A table of mean nearest-neighbour distance and minimum optical phonon frequency for crystals that contain arsenic

Below are 13 crystals that contain arsenic with their mean nearest-neighbour distance and minimum optical phonon frequency, each calculated with PBE+D3(BJ) using SIESTA 5.4.2.

```
crystal,structure,mean nearest-neighbour distance (Å),min. optical phonon at Γ (cm⁻¹)
GaInAs2,P-4m2,2.53,59
In4SbAsP2,P-42m,2.63,46
In3As2N,I-4m2,2.46,36
CaMgAsI,Pmm2,2.73,33
Al2AsP,R3m,2.40,86
Ga2InSbAs2,P3m1,2.57,31
NaMgAs,P4/nmm,2.76,119
InAs,wurtzite,2.65,36
Ga2AsP,P3m1,2.40,66
GaAs,wurtzite,2.47,52
AlInSbAs,R3m,2.57,45
MgCd2AsP,P3m1,2.70,82
KSr2AsBr2,P-6m2,3.18,49
```

The crystals CaMgAsI and MgCd2AsP have nearly the same mean nearest-neighbour distance, 2.73 Å and 2.70 Å, but clearly different values of minimum optical phonon frequency, 33 cm⁻¹ and 82 cm⁻¹. Sorting the crystals by mean nearest-neighbour distance does not put them in any recognizable order of minimum optical phonon frequency.